Calculated band gaps of crystals of space group P4/mmm

Using PW91 in VASP 6.6.1, I worked out the band gaps for 13 crystals of space group P4/mmm, and these calculated values make up the table below. All structures had first been relaxed with r2SCAN, and these relaxed structures were then used for the calculations. The mean atomic mass in the table is not a calculated result, as it follows directly from the chemical formula.

\begin{tabular}{lrr}
\hline
crystal & band gap (eV) & mean atomic mass (u) \\
\hline
SrCaZr2O6 & 3.34 & 40.6 \\
MgPbF6 & 0.00 & 43.2 \\
Lu2MgTiO6 & 2.07 & 51.8 \\
SrZr2PbO6 & 3.14 & 57.3 \\
BaSrZr2O6 & 3.27 & 50.3 \\
MgTiIn2O6 & 0.00 & 39.8 \\
Ba3ZrSn2O9 & 1.62 & 59.0 \\
Sr2NbAlO6 & 0.53 & 39.1 \\
Ba3ZrNb2O9 & 0.00 & 55.5 \\
RbAlF4 & 7.25 & 31.4 \\
La2MgTiO6 & 1.86 & 44.6 \\
SrZr2SnO6 & 2.90 & 48.5 \\
Ba3ZrHf2O9 & 3.35 & 66.9 \\
\hline
\end{tabular}

SrCaZr2O6 and Ba3ZrHf2O9 have almost the same band gap (3.34 eV and 3.35 eV), but their mean atomic mass differs clearly, at 40.6 u and 66.9 u. In this table there is no clear relationship between the band gap and the mean atomic mass. Taking the 4 crystals that contain magnesium on their own gives a mean band gap of 0.98 eV, while the rest of the table averages 2.82 eV.